Net spin moment per atom and volume per atom of crystals of two elements

Calculations with optB88-vdW in VASP gave net spin moment per atom and volume per atom for 16 crystals of two elements. The results are listed below.

| crystal | net moment per atom (μB) | volume per atom (Å³) |
|---|---|---|
| Fe3As (Pm-3n) | 1.7 | 12.26 |
| Ti3Ag5 (Amm2) | 0.3 | 17.26 |
| FeCo (R-3m) | 2.0 | 11.23 |
| Fe3As (Cu3Au type) | 1.9 | 12.52 |
| LaNi5 (P6/mmm) | 0.2 | 14.28 |
| MnAs (Pnma) | 0.9 | 14.38 |
| MnRh (CsCl type) | 2.0 | 13.83 |
| VFe (CsCl type) | 0.4 | 11.78 |
| FePb (P2_13) | 1.1 | 19.22 |
| AlCo3 (Cu3Au type) | 0.9 | 11.31 |
| FeCu3 (Cu3Au type) | 0.6 | 12.07 |
| FeRh (CsCl type) | 2.1 | 13.50 |
| FeGe (P2_13) | 0.5 | 12.89 |
| Ni2H (R-3m) | 0.1 | 7.91 |
| MnAs (zinc blende) | 1.7 | 22.01 |
| TiAg (I4_1/amd) | 0.7 | 17.26 |

FeRh has the largest net spin moment per atom in the table, 2.1 μB. The smallest net spin moment per atom belongs to Ni2H, with 0.1 μB. The net spin moment per atom and the volume per atom show no clear relation in this table.